## A table of maximum gap near the Fermi level and substitution energy for carbon-doped crystals that contain nitrogen

Here we look at 20 carbon-doped crystals that contain nitrogen. For each one, PBEsol calculations in Quantum ESPRESSO 7.5 gave the maximum gap near the Fermi level and substitution energy shown in the table.

```
crystal    crystal structure                                                                defect  max. gap near the Fermi level (eV)  substitution energy (eV)
AlN                 P6_3/mmc                                             C-doped, cell of 48 atoms                                3.14                       4.6
YScAl2N4                R-3m                                             C-doped, cell of 32 atoms                                0.34                       4.2
Sc4InN5                 C2/m                                             C-doped, cell of 30 atoms                                0.42                       4.1
Mg2SiGeN4               P2_1                                             C-doped, cell of 32 atoms                                2.52                       4.0
Al5GaN6                 P3m1                                             C-doped, cell of 48 atoms                                2.09                       4.0
InAlN2                    Cm    C-doped, +1% biaxial strain in the (10-10) plane, cell of 32 atoms                                0.98                       3.9
YScInN3                   Cm                                             C-doped, cell of 24 atoms                                0.59                       3.8
GaAlN2                    Pm                                             C-doped, cell of 24 atoms                                1.31                       3.8
GaN                 wurtzite  C-doped, −0.75% biaxial strain in the (0001) plane, cell of 36 atoms                                1.78                       3.7
ScGa2InN4                 Pm                                             C-doped, cell of 32 atoms                                0.91                       3.7
ScInN2                P4/mmm                                             C-doped, cell of 32 atoms                                0.21                       3.6
AlGa5N6                 P3m1                                             C-doped, cell of 48 atoms                                1.81                       3.6
Ga4InN5                  I-4                                             C-doped, cell of 30 atoms                                1.04                       3.6
Zr3Ge3N8                R-3m                                             C-doped, cell of 28 atoms                                0.98                       3.5
Ge3N4                  Fd-3m                                             C-doped, cell of 28 atoms                                1.36                       3.3
SiGe5N8                   Cc                                             C-doped, cell of 28 atoms                                1.52                       3.2
Mg3VN3                  Cmcm                                             C-doped, cell of 28 atoms                                0.47                       3.1
Ge2SnN4                 Imma                                             C-doped, cell of 28 atoms                                0.32                       3.0
Ga4As2PN                 I-4                                             C-doped, cell of 32 atoms                                0.45                       2.2
NaNO2                   Imm2                                             C-doped, cell of 32 atoms                                1.31                      -0.8
```

Among these crystals, C-doped ScInN2 has the smallest maximum gap near the Fermi level (0.21 eV) and C-doped AlN the largest (3.14 eV). There is no clear tendency between maximum gap near the Fermi level and substitution energy among these crystals. Averaged over the 5 crystals that contain scandium, the maximum gap near the Fermi level is 0.49 eV. The remaining crystals average 1.41 eV.

The defect energies are for neutral defects, with atoms exchanged with the pure elements.